Band gap and net spin moment per atom for a set of crystals of space group Cmcm

The table below lists the band gap and net spin moment per atom of 6 crystals of space group Cmcm, all calculated with revTPSS in VASP 6.6.1. Note for reference: the atomic positions and cells were relaxed with PBE before these calculations were run.

| crystal | band gap (eV) | net moment per atom (μB) |
|---|---|---|
| TiFeO3 | 0.0 | 0.8 |
| FePO4 | 0.0 | 0.8 |
| VPO4 | 0.4 | 0.3 |
| VAsO4 | 0.5 | 0.3 |
| FeSO4 | 0.5 | 0.7 |
| MnSO4 | 2.0 | 0.8 |

Averaged over the 3 crystals that contain iron, the band gap is 0.2 eV. For the remaining crystals it is 1.0 eV. We find no clear pattern linking the band gap to the net spin moment per atom in this set.